**Summary of minimum optical phonon frequency and lattice parameter a for crystals of space group I-42m that contain selenium**

The following table gives the minimum optical phonon frequency and lattice parameter a of 9 crystals of space group I-42m that contain selenium, as calculated in the unnamed plane-wave code with r2SCAN. The mean atomic mass column follows from the chemical formula and does not depend on the calculations.

```
crystal     min. optical phonon at Γ (cm⁻¹)  a (Å)  mean atomic mass (u)
HfZnCu2Se4                            51.53   5.72                    86
AlGaIn2Se4                           −47.34   8.15                    80
CdCu2GeSe4                            46.84   5.77                    79
Cu2ZnSnSe4                            59.26   5.69                    78
Cu2HgSnSe4                            35.99   5.86                    95
Cu2AgAsSe4                            24.21   5.80                    78
CdAu2GeSe4                           −32.18   5.94                   112
ZrZnCu2Se4                            52.62   5.74                    75
CdCu2SnSe4                            47.89   5.85                    84
```

The lattice parameter a and the minimum optical phonon frequency mostly move in opposite directions. A crystal with a larger lattice parameter a usually has a lower minimum optical phonon frequency. Compare Cu2HgSnSe4 and Cu2AgAsSe4: the lattice parameter a is larger for Cu2HgSnSe4 (5.86 Å as opposed to 5.80 Å), yet the minimum optical phonon frequency of Cu2HgSnSe4 is higher, at 35.99 cm⁻¹ against 24.21 cm⁻¹.

Of the crystals in the table, AlGaIn2Se4 has the largest lattice parameter a, at 8.15 Å, and Cu2ZnSnSe4 has the smallest, at 5.69 Å. Two crystals with nearly equal lattice parameter a are CdAu2GeSe4 (5.94 Å) and CdCu2SnSe4 (5.85 Å). Their minimum optical phonon frequency still differs clearly: −32.18 cm⁻¹ for CdAu2GeSe4, 47.89 cm⁻¹ for CdCu2SnSe4. For reading the phonon table: a negative frequency is an imaginary one, and its presence means that this form of the structure is not stable.